# Overview of the calculated elastic constant C44, entropy at 298 K and elastic constant C12 of crystals that contain potassium

Calculations with PBE in Quantum ESPRESSO 7.5 were carried out for 8 crystals that contain potassium. The resulting elastic constant C44, entropy at 298 K and elastic constant C12 are summarized in the table.

| crystal | structure | C44 (GPa) | entropy at 298 K (J/(K·mol of atoms)) | C12 (GPa) |
|---|---|---|---|---|
| KZnF3 | cubic perovskite | 31.78 | 31 | 48 |
| K2O | antifluorite | 7.48 | 36 | 11 |
| KI | rock salt | 3.74 | 55 | 4 |
| KF | rock salt | 13.54 | 34 | 14 |
| KMgF3 | cubic perovskite | 43.95 | 25 | 39 |
| KMgH3 | cubic perovskite | 38.17 | 15 | 19 |
| RbKMg2F6 | Fm-3m | 45.45 | 26 | 41 |
| KCl | rock salt | 6.62 | 42 | 6 |

An inverse relation between entropy at 298 K and elastic constant C44 is seen: the crystals with a higher entropy at 298 K mostly show a lower elastic constant C44. One deviation is seen for RbKMg2F6 compared with KMgH3: the entropy at 298 K is higher for RbKMg2F6 (26 J/(K·mol of atoms)) than for KMgH3 (15 J/(K·mol of atoms)), whereas the elastic constant C44 of RbKMg2F6 (45.45 GPa) is higher than that of KMgH3 (38.17 GPa). The entropy at 298 K is highest for KI (55 J/(K·mol of atoms)) and lowest for KMgH3 (15 J/(K·mol of atoms)).